**Point defects in crystals that contain silicon: change in volume per atom, distance to the site's neighbours and maximum gap near the Fermi level**

We calculated the change in volume per atom, distance to the site's neighbours and maximum gap near the Fermi level of 8 point defects in crystals that contain silicon with r2SCAN+D3(BJ)-ATM, using the unnamed code. The results are shown in the table below.

\begin{tabular}{lrrrrr}
\hline
crystal & crystal structure & defect & change in volume (\%) & mean distance to neighbours (Å) & max. gap near the Fermi level (eV) \\
\hline
ZnSiO3 & R-3 & 12.5\% Sn & 3.56 & 2.02 & 4.2 \\
SiO2 & P4\_2/mnm & Sb-doped, cell of 24 atoms & 8.86 & 2.03 & 2.9 \\
SiC & R3m & 3.12\% Ga & 0.60 & 1.99 & 1.9 \\
Bi2SiO5 & Cmc2\_1 & Sb-doped, cell of 32 atoms & 5.50 & 1.96 & 1.8 \\
SiN2 & Pa-3 & Nb-doped, cell of 48 atoms & 3.06 & 2.08 & 1.8 \\
SrCu2SiS4 & I-42m & Sb-doped, cell of 32 atoms & 3.39 & 2.48 & 1.2 \\
Ag2HgSiS4 & I-42m & Ga-doped, cell of 32 atoms & -0.66 & 2.47 & 0.4 \\
InSiTe3 & P-31m & Bi-doped, cell of 30 atoms & -0.20 & 2.66 & 0.2 \\
\hline
\end{tabular}

The change in volume per atom and the maximum gap near the Fermi level tend to go together here. In most cases, a crystal whose change in volume per atom is larger also has a maximum gap near the Fermi level that is larger, although there can be exceptions. We can see an exception when we compare Sb-doped SrCu2SiS4 with SiC with 3.12% Ga. Sb-doped SrCu2SiS4 has the larger change in volume per atom (3.39 % against 0.60 %), and yet its maximum gap near the Fermi level of 1.2 eV is smaller than the 1.9 eV of SiC with 3.12% Ga.